9 point defects in crystals that contain tin. Columns: distance to the site's neighbours, density of states near the Fermi level and change in volume per atom. Values calculated with PBEsol, run in CP2K.

```
crystal   crystal structure                                                                defect  mean distance to neighbours (Å)  DOS within 0.4 eV of the Fermi level (states/eV per atom)  change in volume (%)
LaSn3            Cu3Au type                                            Sb-doped, cell of 32 atoms                            3.415                                                       0.55                -0.020
Ca2GeSn                Amm2                                                              12.5% In                            2.781                                                       0.44                -0.185
Cu3Sn2Bi              P-3m1                                                                25% As                            2.709                                                       0.39                -2.760
AuSn              NiAs type                                                                25% Ga                            2.868                                                       0.38                 1.489
Sn4As3                 R-3m                                                               16.7% P                            2.826                                                       0.34                -1.271
CdSnSb2                 R3m                                            In-doped, cell of 28 atoms                            2.836                                                       0.22                 0.572
Ge5Sn3                   Pm                                                              8.33% Sb                            2.767                                                       0.17                 0.699
SiGe2Sn                 R3m                                            Sb-doped, cell of 28 atoms                            2.677                                                       0.15                 0.479
Ge3Sn                   R3m  Si-doped, +0.5% biaxial strain in the (0001) plane, cell of 28 atoms                            2.472                                                       0.10                -0.282
```

In most rows a higher density of states near the Fermi level goes with a larger distance to the site's neighbours. Cu3Sn2Bi with 25% As vs In-doped CdSnSb2: the density of states near the Fermi level of Cu3Sn2Bi with 25% As is higher (0.39 states/eV per atom vs 0.22 states/eV per atom), its distance to the site's neighbours smaller (2.709 Å vs 2.836 Å). Contrary to the trend. Sb-doped LaSn3 has the highest density of states near the Fermi level in the table, 0.55 states/eV per atom. Si-doped Ge3Sn has the lowest, 0.10 states/eV per atom.